# Maximum atomic spin moment and maximum gap near the Fermi level of point defects in crystals that contain aluminium

The table below covers 10 point defects in crystals that contain aluminium and gives the maximum atomic spin moment and maximum gap near the Fermi level of each. RPBE calculations in VASP 6.6.1 supply every value. Before these calculations, we relax all crystal structures with PBEsol.

| crystal | crystal structure | defect | max. spin moment of an atom (μB) | max. gap near the Fermi level (eV) |
|---|---|---|---|---|
| LiAlO2 | R-3m | Al vacancy, cell of 63 atoms | 0.303 | 6.30 |
| NaAlSi2O6 | C2/c | Al vacancy, cell of 39 atoms | 0.454 | 5.30 |
| Al3InO6 | R3 | Al vacancy (site 2 of 3), cell of 39 atoms | 0.309 | 3.83 |
| AlGaO3 | Cm | Ga vacancy (6-fold site), cell of 29 atoms | 0.426 | 3.36 |
| YScAl4N6 | Cm | Al vacancy (site 2 of 2), cell of 35 atoms | 0.453 | 2.13 |
| AlB3N4 | Amm2 | N vacancy (next to 4 B), cell of 47 atoms | 0.231 | 1.87 |
| Al2SeS | – | 7.14% Cd, sheet | 0.086 | 1.48 |
| ScAlO3 | R3 | Mn-doped, cell of 40 atoms | 3.567 | 1.33 |
| Al3NO3 | R-3m | N interstitial, cell of 29 atoms | 0.452 | 1.14 |
| Na3AlP2 | Ibam | Si-doped, cell of 24 atoms | 0.176 | 0.99 |

The maximum gap near the Fermi level and the maximum atomic spin moment show no clear relation in this table. The mean maximum gap near the Fermi level is 3.54 eV among the 6 crystals that contain oxygen and 1.62 eV among the others.